# Computed surface energy and minimum direct gap for films that contain sulfur

For 10 films that contain sulfur, we calculated the surface energy and minimum direct gap with r2SCAN, using VASP 6.6.1. The results are collected in the table below.

| crystal | crystal structure | film | surface energy (J/m²) | minimum direct gap (eV) |
|---|---|---|---|---|
| Cd5Se4S(100) | Immm | 7.9 Å | 0.56 | 0.5 |
| Cu2GeS3(010) | Cc | 11.2 Å | 0.48 | 0.7 |
| InAgS2(100) | Pna2_1 | 10.5 Å | 0.43 | 1.2 |
| ZnCd2Hg3Te3S3(010) | Cm | 6.5 Å | 0.26 | 1.3 |
| HfSnS4(110) | Imma | 5.1 Å | 0.43 | 1.6 |
| K2S3(100) | Cmc2_1 | 14.3 Å | 0.29 | 1.7 |
| Pb5Se2S3(11-20) | R-3m | 4.2 Å | 0.22 | 2.0 |
| Cd2HgS3(11-20) | P3m1 | 4.1 Å | 0.32 | 2.1 |
| ZnS(110) | zinc blende | 5.7 Å | 0.59 | 3.0 |
| BeS(10-10) | wurtzite | 11.8 Å | 0.62 | 4.6 |

For these crystals, knowing the minimum direct gap says little about the surface energy. The surface energy ranges from 0.22 J/m² for Pb5Se2S3(11-20) to 0.62 J/m² for BeS(10-10).